**Calculated Debye temperature and Young's modulus of crystals that contain nickel**

For 7 crystals that contain nickel, we calculated the Debye temperature and Young's modulus with PET-OMat-S, using UPET, and the results are collected in the table below. The mean atomic mass is included for reference and is obtained from the formula alone, not from the calculations.

| crystal | structure | mean atomic mass (u) | elastic Debye temperature (K) | Young's modulus (GPa) |
|---|---|---|---|---|
| Al8Fe4Co3Ni | Pm-3m | 42.2 | 635.90 | 282 |
| FeNiSi2 | P2_1 | 42.7 | 615.69 | 280 |
| Al2Ni3Cu3 | Pmm2 | 52.6 | 409.91 | 154 |
| TiAlNi6 | Pmm2 | 53.4 | 432.92 | 176 |
| FeCo2Ni3 | C2/m | 58.3 | 479.06 | 232 |
| Co4Ni3Cu | P-4m2 | 59.4 | 463.65 | 224 |
| NiCu3Ag2 | C2/m | 77.5 | 284.57 | 106 |

Every crystal holds the same place in the ranking by Debye temperature as in the ranking by Young's modulus. Of the entries, 3 crystals contain iron, and their mean Debye temperature is 576.88 K, whereas the remaining crystals average 397.76 K.